We report the effective electron mass, band gap and mean nearest-neighbour distance of 13 crystals of space group Cmc2_1 that contain oxygen. The values were obtained from PBE calculations in VASP 6.6.1. The mean atomic mass in the table is not a result of the calculations. It follows directly from the chemical formula.

```
crystal    mean atomic mass (u)  electron mass (mₑ)  band gap (eV)  mean nearest-neighbour distance (Å)
Zn3TeO2                   59.29                 0.1          0.353                                2.140
ZnGeO2                    42.50                 0.4          1.304                                1.911
TaTlO4                    74.89                 0.4          0.793                                2.045
Si2As2O                   44.40                 0.4          1.235                                1.955
Si2N2O                    20.04                 0.5          4.920                                1.677
Si2P2O                    26.82                 0.5          1.502                                1.896
LaSbO4                    54.11                 0.5          2.029                                2.061
TaGaO4                    52.44                 0.7          2.404                                1.906
Cu2SiO3                   33.86                 0.7          1.296                                1.723
TaBiO4                    75.65                 0.8          2.498                                2.040
Ti3N2O3                   27.45                 1.4          1.776                                1.934
Sc2TiGeO7                 29.31                 2.4          3.068                                1.911
Sc2ZrHfO7                 42.87                 2.5          2.967                                2.031
```

In most cases, the crystals with the larger effective electron mass also have the larger band gap. The tendency does not hold for Ti3N2O3 and Si2N2O. Although Ti3N2O3 has a larger effective electron mass, 1.4 mₑ compared with 0.5 mₑ, its band gap of 1.776 eV is smaller than the 4.920 eV of Si2N2O. The band gap decreases steadily along the series Si2N2O 4.920 eV, Si2P2O 1.502 eV, Si2As2O 1.235 eV, in which a single element moves down its group.